A table of change in volume per atom and density of states near the Fermi level for indium-doped crystals

For 13 indium-doped crystals we calculated the change in volume per atom and density of states near the Fermi level with PBEsol, using VASP, and the results are collected in the table below.

| crystal | crystal structure | defect | change in volume (%) | DOS within 0.4 eV of the Fermi level (states/eV per atom) |
|---|---|---|---|---|
| NiPdTe2Se2 | P2/m | In-doped, cell of 24 atoms | 3.1 | 0.52 |
| IrO2 | P4_2/mnm | In-doped, cell of 24 atoms | 2.5 | 0.47 |
| W3Si5Ge | Cm | In-doped, cell of 27 atoms | 2.3 | 0.19 |
| TiAl6W | C2/m | In-doped, cell of 24 atoms | 1.9 | 0.32 |
| TiSi | Cmmm | In-doped, +0.8% biaxial strain in the (010) plane, cell of 32 atoms | 1.6 | 0.61 |
| CaAl2 | cubic Laves | In-doped, cell of 24 atoms | 1.4 | 0.51 |
| SrAl4 | I4/mmm | In-doped, cell of 25 atoms | 1.4 | 0.29 |
| Mg3Ag13 | P4mm | In-doped, cell of 32 atoms | 1.0 | 0.25 |
| TiNbAlC | P-6m2 | In-doped, +0.5% biaxial strain in the (0001) plane, cell of 32 atoms | 0.6 | 0.35 |
| Na6HgSb | P-6m2 | In-doped, cell of 48 atoms | 0.3 | 0.37 |
| Cu2AgSn | P-6m2 | In-doped, cell of 32 atoms | 0.1 | 0.40 |
| Nb3Sn | Pm-3n | In-doped, cell of 32 atoms | 0.0 | 1.18 |
| NbSnS2 | P6_3/mmc | In-doped, cell of 32 atoms | -0.1 | 0.36 |

We see no clear connection between the change in volume per atom and the density of states near the Fermi level among these crystals. For the 3 crystals that contain tin, the mean change in volume per atom comes to 0.0 %, and for the rest it comes to 1.6 %. Across the table, the change in volume per atom ranges from -0.1 % for In-doped NbSnS2 to 3.1 % for In-doped NiPdTe2Se2.